## Results for crystals with the Heusler structure: maximum zone-centre phonon frequency without LO shift, minimum optical phonon frequency and lattice parameter a

I ran PET-OMat-S calculations in UPET 0.3.1 for 10 crystals with the Heusler structure, and the table gives the resulting maximum zone-centre phonon frequency without LO shift, minimum optical phonon frequency and lattice parameter a. Unlike the other columns, the mean atomic mass came from the formula alone.

| crystal | max. phonon at Γ, no LO shift (cm⁻¹) | min. optical phonon at Γ (cm⁻¹) | a (Å) | mean atomic mass (u) |
|---|---|---|---|---|
| Li2MgSn | 333.6 | 132.16 | 6.66 | 39 |
| Al2CoAg | 271.9 | 123.34 | 6.07 | 55 |
| AlNi2Ag | 264.9 | 162.85 | 5.94 | 63 |
| ZnNi2Ge | 207.9 | 140.58 | 5.81 | 64 |
| Mn2FeSn | 254.0 | 181.81 | 6.15 | 71 |
| TaAlRu2 | 294.4 | 168.47 | 6.18 | 103 |
| Zr2HfGa | 165.2 | 106.33 | 6.90 | 108 |
| CdCu2Pb | 109.7 | 61.55 | 6.68 | 112 |
| MnAlAu2 | 199.0 | 80.54 | 6.38 | 119 |
| ScPt2Sn | 191.5 | 14.60 | 6.62 | 138 |

Of all the crystals in the table, Mn2FeSn came out with the highest minimum optical phonon frequency, 181.81 cm⁻¹, while ScPt2Sn came out with the lowest minimum optical phonon frequency, 14.60 cm⁻¹. Crystals with a higher maximum zone-centre phonon frequency without LO shift mostly had a higher minimum optical phonon frequency as well. One exception was Li2MgSn: its maximum zone-centre phonon frequency without LO shift was higher than that of Mn2FeSn (333.6 cm⁻¹ against 254.0 cm⁻¹), yet its minimum optical phonon frequency was lower (132.16 cm⁻¹ against 181.81 cm⁻¹).